For this exercise we take 11 crystals that contain tellurium and tabulate their Young's modulus, bulk modulus and elastic constant C33, values that were calculated with PBEsol using the unnamed code.

```
crystal,Young's modulus (GPa),bulk modulus (GPa),C33 (GPa)
NaMg2AlTe4 (I-42m),24,30.9,30
GePb4Te5 (R-3m),74,46.7,71
ZrSn3Te8 (R-3m),18,29.6,36
Al2TeC (R3m),84,66.2,119
Mg2ZnHgTe4 (I-42m),38,40.5,53
NaZn2AlTe4 (I-42m),31,38.8,48
LiInTe2 (R-3m),51,34.6,45
Zn2TeSe (R3m),67,56.2,104
Ge4TeSe3 (R3m),76,46.4,54
MgZn4Te5 (I-4m2),53,47.0,66
KAgTe (P4/nmm),31,26.0,38
```

As a rule, though not without exceptions, a higher bulk modulus goes together with a higher elastic constant C33 in this table. A case that runs against it is NaMg2AlTe4, whose bulk modulus of 30.9 GPa exceeds the 26.0 GPa of KAgTe, while its elastic constant C33 of 30 GPa is lower than the value for KAgTe, 38 GPa. Of all the crystals in the table, Al2TeC has the highest bulk modulus, 66.2 GPa, and KAgTe the lowest, 26.0 GPa.